This table covers 12 point defects in crystals that contain magnesium. For each crystal it gives maximum atomic spin moment, gap between filled and empty levels and distance to the site's neighbours. The values come from HSE06 calculations run in the unnamed code.

| crystal | crystal structure | defect | max. spin moment of an atom (μB) | gap between filled and empty levels (eV) | mean distance to neighbours (Å) |
|---|---|---|---|---|---|
| MgSe | wurtzite | Bi-doped, cell of 48 atoms | 0.374 | 1.26 | 2.946 |
| Mg2GaCuSe4 | I-42m | I-doped, cell of 40 atoms | 0.258 | 0.28 | 2.855 |
| MgTe | wurtzite | Co-doped, cell of 48 atoms | 2.638 | 2.88 | 2.674 |
| MgMnCr4Se8 | F-43m | Ti-doped, cell of 28 atoms | 4.513 | 1.26 | 2.612 |
| Mg2Zn2HgSe5 | I-4m2 | As-doped, cell of 50 atoms | 0.401 | 0.00 | 2.607 |
| Mg2ZnSe2S | Cmc2_1 | As-doped, cell of 48 atoms | 0.379 | 1.32 | 2.597 |
| MgPSe3 | – | Bi-doped, sheet, cell of 40 atoms | 0.273 | 1.25 | 2.584 |
| Mg2PN3 | Cmc2_1 | Sb-doped, cell of 48 atoms | 0.175 | 1.46 | 2.401 |
| MgO | rock salt | 3.7% Nb | 1.682 | 2.07 | 2.212 |
| MgAl2O4 | Cmcm | Cd-doped, cell of 70 atoms | 0.395 | 1.19 | 2.143 |
| La2MgGeO6 | R-3 | Bi-doped, cell of 70 atoms | 0.196 | 1.36 | 2.141 |
| MgCN2 | P6_3/mmc | 12.5% B | 0.199 | 0.00 | 1.321 |

In this table, the maximum atomic spin moment and the gap between filled and empty levels show no clear relation. The maximum atomic spin moment is almost equal for Bi-doped La2MgGeO6 (0.196 μB) and MgCN2 with 12.5% B (0.199 μB). The gap between filled and empty levels, however, is 1.36 eV for the first and 0.00 eV for the second.